For 17 point defects in crystals that contain germanium I calculated the defect formation energy and maximum shift of a host atom with SevenNet-0, using SevenNet 0.13.0, and collected the results in the table below.

| crystal | crystal structure | defect | defect formation energy (eV) | max. shift of a host atom (Å) |
|---|---|---|---|---|
| ZrHfGe2O8 | I-4m2 | Zr-on-Ge antisite (site 2 of 2), cell of 36 atoms | -2.55 | 0.18 |
| ZnGeAsP | R3m | F interstitial, cell of 29 atoms | -1.35 | 0.21 |
| SiGeSn2 | R3m | Si-on-Sn antisite (next to 1 Si and 3 Sn), cell of 28 atoms | -0.27 | 0.65 |
| SiGe7 | P-42m | Ge-on-Si antisite, −1.5% biaxial strain in the (001) plane, cell of 32 atoms | 0.03 | 0.04 |
| Si3Ge2Sn2C3 | P3m1 | Si-on-Ge antisite (3-fold site), cell of 30 atoms | 0.04 | 0.10 |
| Si4GeSn3 | Cm | Sn-on-Ge antisite, cell of 32 atoms | 0.33 | 0.16 |
| Si5Ge2SnC4 | P3m1 | Sn-on-Si antisite (site 3 of 5), cell of 36 atoms | 1.12 | 0.33 |
| W2MoSi5Ge | Cm | Si vacancy (next to 1 Ge, 1 Mo, 4 Si and 4 W), cell of 26 atoms | 1.17 | 0.16 |
| Ge3N4 | I-43d | F interstitial, cell of 29 atoms | 1.28 | 0.22 |
| SiGe | P3m1 | Si vacancy (site 1 of 3), +1.5% biaxial strain in the (0001) plane, cell of 23 atoms | 1.28 | 0.24 |
| Ge | diamond | Ge interstitial, cell of 33 atoms | 1.58 | 0.13 |
| Si9Ge5 | C2 | Si vacancy (site 2 of 5), cell of 27 atoms | 1.89 | 0.28 |
| HfZn2GeO6 | R3 | Ge-on-Zn antisite (site 1 of 2), cell of 40 atoms | 2.11 | 0.19 |
| Zr4Co7Ge6 | Im-3m | Zr vacancy, cell of 33 atoms | 3.21 | 0.11 |
| YTaGe2O8 | I-4m2 | O vacancy (site 1 of 2), cell of 35 atoms | 3.24 | 0.38 |
| Si5GeN8 | Pm | Ge-on-N antisite (site 6 of 8), cell of 28 atoms | 7.28 | 0.15 |
| Mg2GeO4 | Imma | Mg vacancy (site 1 of 3), cell of 27 atoms | 8.50 | 0.21 |

The defect formation energy ranges from -2.55 eV for the Zr-on-Ge antisite in ZrHfGe2O8 up to 8.50 eV for the Mg vacancy in Mg2GeO4. If you compare the defect formation energy column with the maximum shift of a host atom column, there is no clear pattern between them in this set. Compare the Zr vacancy in Zr4Co7Ge6 and the O vacancy in YTaGe2O8. Their defect formation energy is almost equal, 3.21 eV and 3.24 eV, while the maximum shift of a host atom is 0.11 Å for the Zr vacancy in Zr4Co7Ge6 and 0.38 Å for the O vacancy in YTaGe2O8. Note on conventions: neutral defects only, and energies relative to the pure elements as the source or sink of atoms.